The table below lists the mean nearest-neighbour distance and maximum zone-centre phonon frequency without LO shift of 20 crystals of space group F-43m, all calculated with MACE-MPA-0 in MACE 0.3.16. It is worth remembering that some of these crystals exist only on paper, and calculations of this kind do not show which ones can be made.

```
crystal     mean nearest-neighbour distance (Å)  max. phonon at Γ, no LO shift (cm⁻¹)
HfGeO4                                     1.78                                   914
LaNbAlPbO6                                 2.10                                   733
SrDyCdSbO6                                 2.20                                   780
NaCaNbBiO6                                 2.22                                   799
RbSrLaTeO6                                 2.22                                   712
CoNiRh4S8                                  2.23                                   315
K2MgZrO4                                   2.39                                   837
Al2AsP                                     2.41                                   393
ZnCrFeCo                                   2.54                                   235
InNiCu2                                    2.62                                   195
Li2GaPt                                    2.63                                   393
AlNiWMo                                    2.63                                   238
Li2AlPd                                    2.64                                   406
Li2GaPd                                    2.64                                   379
Mn2PdPt                                    2.69                                   188
MnInAgPd                                   2.82                                   154
Mg4GaRe                                    2.83                                   495
Mg2InPd                                    2.89                                   266
Sc2AgSn                                    3.06                                   161
CaLiIn2                                    3.15                                   245
```

The maximum zone-centre phonon frequency without LO shift ranges from 154 cm⁻¹ for MnInAgPd up to 914 cm⁻¹ for HfGeO4. In general, the mean nearest-neighbour distance goes down as the maximum zone-centre phonon frequency without LO shift goes up, although not in every case. Mg4GaRe and ZnCrFeCo depart from this pattern. The maximum zone-centre phonon frequency without LO shift is higher for Mg4GaRe (495 cm⁻¹) than for ZnCrFeCo (235 cm⁻¹), yet the mean nearest-neighbour distance of Mg4GaRe, at 2.83 Å, is larger than the 2.54 Å found for ZnCrFeCo. For the 6 crystals in the table that contain oxygen, the mean maximum zone-centre phonon frequency without LO shift comes to 796 cm⁻¹. For all the others it is 290 cm⁻¹.